Change in volume per atom and distance to the site's neighbours of point defects in crystals that contain indium

For 16 point defects in crystals that contain indium, the table gives the change in volume per atom and distance to the site's neighbours as calculated with PET-OMat-S using UPET 0.3.1.

| crystal | crystal structure | defect | change in volume (%) | mean distance to neighbours (Å) |
|---|---|---|---|---|
| In2CS | R3m | Si-doped, cell of 52 atoms | -0.778 | 1.802 |
| In4Sb3As | P-43m | 6.25% Sn | 0.523 | 2.848 |
| ScInO3 | R-3 | 12.5% Ti | -1.117 | 2.030 |
| AlGaIn2Sb4 | R3m | Hg-doped, cell of 32 atoms | -0.358 | 2.805 |
| LuInAu2 | Heusler | 25% Sc | -1.128 | 2.936 |
| In2AsP | P2_13 | 25% Te | 5.533 | 2.976 |
| InS | Pnnm | 25% As | 5.496 | 2.665 |
| InCuO2 | R-3m | 6.25% S | 3.401 | 2.005 |
| ScGaIn2O6 | R3 | Hf-doped, cell of 40 atoms | 0.328 | 2.113 |
| CuInS2 | I-42d | Cr-doped, cell of 40 atoms | 1.036 | 2.422 |
| In7As2P5 | R3m | 6.67% Sn | 1.784 | 2.778 |
| AlGa2In5Sb8 | Amm2 | 10% Sn | 0.599 | 2.892 |
| Zr2InCo2 | P4/mbm | 8.33% Na | 0.609 | 2.814 |
| InAs | Imm2 | Si-doped, +2.25% biaxial strain in the (110) plane, cell of 32 atoms | -0.805 | 2.472 |
| In4SbAs2P | Amm2 | 12.5% Sn | 1.350 | 2.805 |
| In6Sb5As | P-4m2 | Cd-doped, cell of 24 atoms | -0.382 | 2.843 |

At 2.976 Å, the distance to the site's neighbours of In2AsP with 25% Te is the largest in the table. That of Si-doped In2CS, at 1.802 Å, is the smallest. In this table, the distance to the site's neighbours and the change in volume per atom show no clear relation. A mean distance to the site's neighbours of 2.049 Å holds for the 3 crystals that contain oxygen, and one of 2.697 Å for the others.